For this comparison I took 10 crystals of space group Fm-3m and calculated their elastic constant C12 and volume per atom with EAM, using LAMMPS 22 Jul 2025. Unlike the other values, the mean atomic mass comes straight from the chemical formula.

| crystal | C12 (GPa) | volume per atom (Å³) | mean atomic mass (u) |
|---|---|---|---|
| Mg7Ti | 40 | 21.72 | 27.25 |
| Al7Ag | 74 | 16.65 | 37.09 |
| Mg7Ta | 43 | 21.87 | 43.89 |
| Al7Pt | 80 | 15.71 | 47.99 |
| Ni7Pd | 148 | 11.48 | 64.66 |
| FeCo6Pt | 164 | 11.39 | 75.57 |
| Ni7Au | 142 | 11.63 | 75.98 |
| AlAg7 | 88 | 16.96 | 97.76 |
| Au7Pd | 160 | 16.69 | 185.65 |
| AuPt7 | 242 | 15.29 | 195.32 |

- I see a general tendency for the elastic constant C12 to be higher when the mean atomic mass is higher. It is a tendency, not a law.
- The rule does not hold for AlAg7 compared with Ni7Pd. Its mean atomic mass is higher (97.76 u versus 64.66 u), but its elastic constant C12 is lower (88 GPa versus 148 GPa).
- Averaging the elastic constant C12 gives 181 GPa for the 3 crystals that contain gold and 91 GPa for all the others.
- The elastic constants C12 range from 40 GPa for Mg7Ti up to 242 GPa for AuPt7.